**Computed minimum direct gap, refractive index and minimum optical phonon frequency for crystals of space group R3m**

The table lists the minimum direct gap, refractive index and minimum optical phonon frequency of 7 crystals of space group R3m. All values come from calculations with PBE in VASP.

| crystal | minimum direct gap (eV) | long-wavelength refractive index | min. optical phonon at Γ (cm⁻¹) |
|---|---|---|---|
| MgAlInO4 | 2.7 | 1.908 | 117.7 |
| Al2GaB2N5 | 3.4 | 2.247 | 111.8 |
| BaCaSO | 2.6 | 2.182 | 84.5 |
| NaCu3SO | 1.9 | 2.278 | 71.9 |
| RbScPBr | 2.1 | 2.440 | 64.1 |
| CsScPBr | 1.8 | 2.480 | 54.9 |
| NaPSeS | 1.2 | 3.795 | −102.0 |

A higher minimum optical phonon frequency generally goes along with a lower refractive index in this table, although the trend is not strict. One exception involves Al2GaB2N5 and BaCaSO. The minimum optical phonon frequency of Al2GaB2N5 (111.8 cm⁻¹) exceeds that of BaCaSO (84.5 cm⁻¹), while its refractive index (2.247) is higher than that of BaCaSO (2.182). The table places MgAlInO4 at the top in minimum optical phonon frequency with 117.7 cm⁻¹ and NaPSeS at the bottom with −102.0 cm⁻¹. The mean minimum optical phonon frequency is 5.7 cm⁻¹ for the 3 crystals that contain phosphorus and 96.5 cm⁻¹ for all other entries. The table lists imaginary frequencies as negative numbers. Any such entry means that the structure is unstable in this form.